**Calculated values: bulk modulus, mean nearest-neighbour distance, density and transverse speed of sound of crystals that contain cadmium**

Listed below are the bulk modulus, mean nearest-neighbour distance, density and transverse speed of sound of 16 crystals that contain cadmium. All values were calculated with MACE-MPA-0 in MACE 0.3.16.

| crystal | structure | bulk modulus (GPa) | mean nearest-neighbour distance (Å) | density (g/cm³) | transverse speed of sound (km/s) |
|---|---|---|---|---|---|
| CdSiTeC | P3m1 | 50.8 | 2.122 | 5.21 | 1.5 |
| ZnCdSi2O6 | R3 | 105.1 | 1.855 | 5.11 | 3.3 |
| Al2CdSO3 | R-3m | 140.6 | 2.069 | 4.67 | 3.1 |
| Zn2CdCoO4 | Pm | 114.6 | 2.017 | 5.68 | 2.3 |
| TiCdNiCu | P4mm | 102.8 | 2.608 | 7.78 | 2.3 |
| Mg3Cd3SeS5 | P31m | 48.5 | 2.516 | 3.54 | 2.0 |
| HfCd2SnO6 | P4/m | 169.7 | 2.132 | 7.98 | 3.1 |
| Zn6CdO7 | Imm2 | 120.2 | 2.019 | 5.64 | 2.5 |
| Mg3Cd3Se4S2 | Cm | 45.1 | 2.554 | 3.99 | 2.0 |
| Cd4B3SbO10 | Cm | 78.2 | 1.659 | 5.51 | 2.4 |
| Cd3PbS4 | Pm-3m | 61.9 | 2.816 | 6.25 | 2.2 |
| Cd3Ni2AgPtSn3 | Pm | 76.0 | 2.688 | 9.25 | 1.7 |
| MgZn3CdO5 | Cm | 112.6 | 2.017 | 5.21 | 2.6 |
| YNbCd2O6 | Cc | 64.0 | 2.075 | 5.43 | 1.5 |
| GaInCdS4 | P222 | 36.2 | 2.382 | 3.98 | 2.1 |
| ZnCd3SeS3 | Amm2 | 51.4 | 2.484 | 4.69 | 1.9 |

A higher bulk modulus mostly goes with a higher transverse speed of sound. Compared with GaInCdS4, YNbCd2O6 has the higher bulk modulus (64.0 GPa against 36.2 GPa), yet its transverse speed of sound is lower, at 1.5 km/s against 2.1 km/s. Likewise, Zn6CdO7 has a higher bulk modulus than ZnCdSi2O6 (120.2 GPa vs. 105.1 GPa) but a lower transverse speed of sound (2.5 km/s vs. 3.3 km/s).